**Results for the maximum atomic spin moment and maximum gap near the Fermi level of point defects in crystals that contain nitrogen**

Using Quantum ESPRESSO 7.5 and PBE, we determined the maximum atomic spin moment and maximum gap near the Fermi level of 10 point defects in crystals that contain nitrogen. The table summarizes these results.

| crystal | crystal structure | defect | max. spin moment of an atom (μB) | max. gap near the Fermi level (eV) |
|---|---|---|---|---|
| BN | – | C-doped, sheet, cell of 32 atoms | 0.222 | 3.409 |
| Al5GaN6 | Cm | 5.56% C | 0.338 | 2.788 |
| Si3Ge3N8 | Pm | Ge vacancy (site 2 of 3), cell of 27 atoms | 0.582 | 2.335 |
| Si3N4 | I-43d | C-doped, cell of 28 atoms | 0.376 | 2.334 |
| MgSiN2 | Pna2_1 | 12.5% O | 0.086 | 1.950 |
| Al2GaN3 | Cm | Ga vacancy (site 2 of 2), cell of 23 atoms | 0.525 | 1.842 |
| Si4SN4O | Cm | N vacancy (site 1 of 2), cell of 29 atoms | 0.052 | 1.400 |
| Li4IN | R-3m | 25% Ni | 0.716 | 0.812 |
| GaN | wurtzite | N interstitial, cell of 37 atoms | 0.238 | 0.672 |
| AlGaIn2N4 | Cm | Al vacancy, cell of 31 atoms | 0.536 | 0.227 |

The values gave no indication of a clear link between the maximum gap near the Fermi level and the maximum atomic spin moment. The extremes of the maximum gap near the Fermi level were 3.409 eV for C-doped BN and 0.227 eV for the Al vacancy in AlGaIn2N4.